For 14 crystals of two elements, I calculated the density of states near the Fermi level and Fermi velocity with LDA as implemented in SIESTA 5.4.2. The results are collected in the following table.

```json
[
  {"crystal": "PtPb", "structure": "NiAs type", "DOS within 0.2 eV of the Fermi level (states/eV per atom)": 0.48, "mean Fermi velocity (×10⁵ m/s)": 7.984},
  {"crystal": "WMo", "structure": "P2_1/m", "DOS within 0.2 eV of the Fermi level (states/eV per atom)": 0.54, "mean Fermi velocity (×10⁵ m/s)": 7.509},
  {"crystal": "TaO2", "structure": "CdI2 type", "DOS within 0.2 eV of the Fermi level (states/eV per atom)": 0.67, "mean Fermi velocity (×10⁵ m/s)": 3.244},
  {"crystal": "TiMo", "structure": "CsCl type", "DOS within 0.2 eV of the Fermi level (states/eV per atom)": 1.61, "mean Fermi velocity (×10⁵ m/s)": 4.422},
  {"crystal": "MnRh", "structure": "CsCl type", "DOS within 0.2 eV of the Fermi level (states/eV per atom)": 0.76, "mean Fermi velocity (×10⁵ m/s)": 4.360},
  {"crystal": "NbAl", "structure": "R-3m", "DOS within 0.2 eV of the Fermi level (states/eV per atom)": 0.69, "mean Fermi velocity (×10⁵ m/s)": 5.048},
  {"crystal": "SiPb2", "structure": "fluorite", "DOS within 0.2 eV of the Fermi level (states/eV per atom)": 0.45, "mean Fermi velocity (×10⁵ m/s)": 8.030},
  {"crystal": "Pt3Re", "structure": "I4/mmm", "DOS within 0.2 eV of the Fermi level (states/eV per atom)": 0.64, "mean Fermi velocity (×10⁵ m/s)": 5.336},
  {"crystal": "SiC", "structure": "WC type", "DOS within 0.2 eV of the Fermi level (states/eV per atom)": 0.28, "mean Fermi velocity (×10⁵ m/s)": 10.809},
  {"crystal": "PdTe2", "structure": "CdI2 type", "DOS within 0.2 eV of the Fermi level (states/eV per atom)": 0.48, "mean Fermi velocity (×10⁵ m/s)": 6.935},
  {"crystal": "Ca2N", "structure": "R-3m", "DOS within 0.2 eV of the Fermi level (states/eV per atom)": 0.29, "mean Fermi velocity (×10⁵ m/s)": 4.700},
  {"crystal": "ZrCo", "structure": "CsCl type", "DOS within 0.2 eV of the Fermi level (states/eV per atom)": 1.06, "mean Fermi velocity (×10⁵ m/s)": 4.288},
  {"crystal": "GeSn", "structure": "I-4m2", "DOS within 0.2 eV of the Fermi level (states/eV per atom)": 0.42, "mean Fermi velocity (×10⁵ m/s)": 12.909},
  {"crystal": "NiSi", "structure": "zinc blende", "DOS within 0.2 eV of the Fermi level (states/eV per atom)": 0.46, "mean Fermi velocity (×10⁵ m/s)": 8.742}
]
```

GeSn has the highest Fermi velocity in the table, at 12.909 ×10⁵ m/s, while the lowest Fermi velocity, 3.244 ×10⁵ m/s, belongs to TaO2. There is a general tendency for the Fermi velocity to be lower when the density of states near the Fermi level is higher.

This does not hold for PtPb and Ca2N. Although the density of states near the Fermi level of PtPb is higher (0.48 states/eV per atom compared with 0.29 states/eV per atom), its Fermi velocity of 7.984 ×10⁵ m/s is higher than the 4.700 ×10⁵ m/s of Ca2N. Another exception concerns TiMo and TaO2. Although the density of states near the Fermi level of TiMo is higher (1.61 states/eV per atom compared with 0.67 states/eV per atom), its Fermi velocity (4.422 ×10⁵ m/s) is higher than that of TaO2 (3.244 ×10⁵ m/s). Separating the 3 crystals that contain silicon from the rest gives mean Fermi velocities of 9.194 ×10⁵ m/s and 6.067 ×10⁵ m/s, respectively.